Calculations with PBE in VASP yielded the defect formation energy, maximum atomic spin moment and maximum shift of a host atom of 9 point defects in crystals that contain oxygen, which are listed below.

| crystal | crystal structure | defect | defect formation energy (eV) | max. spin moment of an atom (μB) | max. shift of a host atom (Å) |
|---|---|---|---|---|---|
| Y4AsClO4 | P2/m | Y vacancy (site 2 of 2), cell of 29 atoms | 5.875 | 0.18 | 0.76 |
| CaPtO3 | Cmcm | Pt vacancy, cell of 29 atoms | 3.737 | 0.22 | 0.57 |
| AlInO3 | R32 | In vacancy, cell of 39 atoms | 6.733 | 0.39 | 0.49 |
| MgGaInO4 | R3m | Ga vacancy, cell of 27 atoms | 8.562 | 0.55 | 0.37 |
| Y2O3 | R-3c | Y vacancy, cell of 29 atoms | 4.143 | 0.46 | 0.34 |
| MgV2O6 | C2/m | Mg-on-V antisite, cell of 27 atoms | 6.901 | 0.97 | 0.26 |
| ZrHfO4 | P-4m2 | Hf vacancy, cell of 23 atoms | 16.165 | 0.58 | 0.20 |
| TiMnO3 | R-3 | Mn-on-Ti antisite, cell of 40 atoms | 4.094 | 4.33 | 0.05 |
| SrTiO3 | cubic perovskite | Ti-on-Sr antisite, cell of 40 atoms | 4.718 | 1.52 | 0.05 |

In general, a larger maximum atomic spin moment is accompanied by a smaller maximum shift of a host atom. An exception is the Ga vacancy in MgGaInO4: its maximum atomic spin moment (0.55 μB) is larger than that of the Y vacancy in Y2O3 (0.46 μB), yet its maximum shift of a host atom (0.37 Å) is larger than that of the Y vacancy in Y2O3 (0.34 Å). The maximum atomic spin moment ranges from 0.18 μB for the Y vacancy in Y4AsClO4 to 4.33 μB for the Mn-on-Ti antisite in TiMnO3. Defect energies are reported for neutral defects, with the pure elements as the reservoirs for the exchanged atoms.